# Indium-doped crystals: change in volume per atom and distance to the site's neighbours

This entry covers 16 indium-doped crystals. Their change in volume per atom and distance to the site's neighbours were calculated with r2SCAN, using VASP.

| crystal | crystal structure | defect | change in volume (%) | mean distance to neighbours (Å) |
|---|---|---|---|---|
| KNiF3 | cubic perovskite | In-doped, cell of 30 atoms | 6.2 | 2.114 |
| Al4GaSb2As3 | Imm2 | In-doped, cell of 30 atoms | 1.3 | 2.678 |
| Ag3Au3Sn2 | P-6m2 | In-doped, cell of 24 atoms | -0.3 | 2.977 |
| Si3N4 | P6_3/m | In-doped, cell of 28 atoms | 5.0 | 2.020 |
| Al3Ga2As5 | R3m | In-doped, cell of 30 atoms | 1.5 | 2.605 |
| AlGeP | P3m1 | In-doped, cell of 24 atoms | 2.0 | 2.577 |
| MgZn2Cd3O6 | P3m1 | In-doped, cell of 36 atoms | 1.8 | 2.105 |
| Si5Ge7 | Cm | In-doped, cell of 36 atoms | 1.4 | 2.536 |
| TiIrO4 | Cmmm | In-doped, cell of 24 atoms | 2.2 | 2.119 |
| MgCdS2 | R-3m | In-doped, cell of 28 atoms | 0.6 | 2.723 |
| MgH2 | rutile | In-doped, cell of 48 atoms | 2.4 | 2.054 |
| SiGe3C4 | P-43m | In-doped, cell of 32 atoms | 3.1 | 2.165 |
| AlAs | zinc blende | In-doped, cell of 32 atoms | 1.3 | 2.609 |
| Al3Pt2 | P-3m1 | In-doped, cell of 45 atoms | 1.2 | 2.684 |
| PbO2 | Pbcn | In-doped, cell of 24 atoms | 0.4 | 2.166 |
| LuAl3O6 | R3 | In-doped, cell of 40 atoms | -0.2 | 2.191 |

Crystals with a larger distance to the site's neighbours mostly have a smaller change in volume per atom. The tendency has exceptions. In-doped Al4GaSb2As3 has a larger distance to the site's neighbours than In-doped LuAl3O6, at 2.678 Å against 2.191 Å. Yet its change in volume per atom is larger, at 1.3 % against -0.2 %. In-doped Al3Ga2As5 too goes against the tendency when set beside In-doped PbO2. It has the larger distance to the site's neighbours of the two, 2.605 Å compared with 2.166 Å for In-doped PbO2. Its change in volume per atom, 1.5 %, is larger than the 0.4 % found for In-doped PbO2. Split the table into the 3 crystals that contain silicon and the rest. The mean change in volume per atom is 3.2 % for the first group and 1.6 % for the second. The change in volume per atom ranges from -0.3 % for In-doped Ag3Au3Sn2 to 6.2 % for In-doped KNiF3.